## Electron affinity and band gap for films with (100) faces

The electron affinity and band gap below were calculated for 12 films with (100) faces with WC, using GPAW. Structural relaxation used a different method, r2SCAN.

| crystal | crystal structure | film | electron affinity (eV) | band gap (eV) |
|---|---|---|---|---|
| TiWO5(100) | Pmn2_1 | 9.4 Å | 5.594 | 0.968 |
| RbO(100) | Immm | 8.3 Å | 0.925 | 1.000 |
| SiGeO4(100) | Cmmm | 6.1 Å | 4.867 | 3.268 |
| Cd3TeSeS(100) | Imm2 | 4.4 Å | 3.779 | 1.631 |
| Ga5Sb3As2(100) | Imm2 | 4.2 Å | 3.686 | 1.220 |
| Ag2S3(100) | Fdd2 | 12.0 Å | 4.432 | 0.992 |
| PbSbS2Br(100) | C2/m | 13.7 Å | 4.173 | 0.966 |
| TiO2(100) | rutile | 4.6 Å | 4.719 | 3.233 |
| Pb2SeS(100) | P4/nmm | 4.3 Å | 3.099 | 1.566 |
| MgZn2Te3(100) | Imm2 | 6.5 Å | 3.531 | 1.860 |
| BaH2(100) | Pnma | 6.6 Å | 2.122 | 2.551 |
| Ga2In3As5(100) | Imm2 | 4.2 Å | 3.534 | 1.607 |

No clear link between electron affinity and band gap appears here. The band gap is largest for SiGeO4(100), at 3.268 eV, and smallest for PbSbS2Br(100), at 0.966 eV.